We calculated the mean nearest-neighbour distance and surface energy of 10 films with (110) faces. The method was PET-OMat-S, and the program was UPET. The results are in the table.

| crystal | crystal structure | film | mean nearest-neighbour distance (Å) | surface energy (J/m²) |
|---|---|---|---|---|
| Co2As2O7(110) | C2/m | 5.0 Å | 1.78 | 0.481 |
| VCrO4(110) | Cmcm | 9.3 Å | 1.77 | 1.645 |
| HfTiNi2Sn2(110) | Pmn2_1 | 3.8 Å | 2.44 | 1.726 |
| SiO2(110) | C222_1 | 13.2 Å | 1.59 | 1.760 |
| GaSb(110) | zinc blende | 8.8 Å | 2.68 | 0.446 |
| AlNi2Cu(110) | Pmm2 | 8.3 Å | 2.46 | 1.508 |
| Cs2KScCl6(110) | Fm-3m | 15.7 Å | 2.78 | 0.155 |
| LaNiBi(110) | half-Heusler | 4.7 Å | 2.54 | 0.727 |
| NiCuAgSn(110) | F-43m | 6.7 Å | 2.64 | 0.910 |
| In(110) | bcc | 5.4 Å | 3.30 | 0.313 |

The highest surface energy belonged to SiO2(110). It came to 1.760 J/m². The lowest belonged to Cs2KScCl6(110), at 0.155 J/m². Surface energy and mean nearest-neighbour distance tended to move in opposite directions. A higher surface energy usually came with a smaller mean nearest-neighbour distance. Compare AlNi2Cu(110) with Co2As2O7(110). The surface energy of AlNi2Cu(110) was 1.508 J/m², that of Co2As2O7(110) was 0.481 J/m². The mean nearest-neighbour distance came to 2.46 Å and 1.78 Å. So the mean nearest-neighbour distance of AlNi2Cu(110) was larger, against the tendency. Compare HfTiNi2Sn2(110) with SiO2(110). Their surface energy values were close, 1.726 J/m² and 1.760 J/m². Their mean nearest-neighbour distance values, 2.44 Å and 1.59 Å, were clearly apart.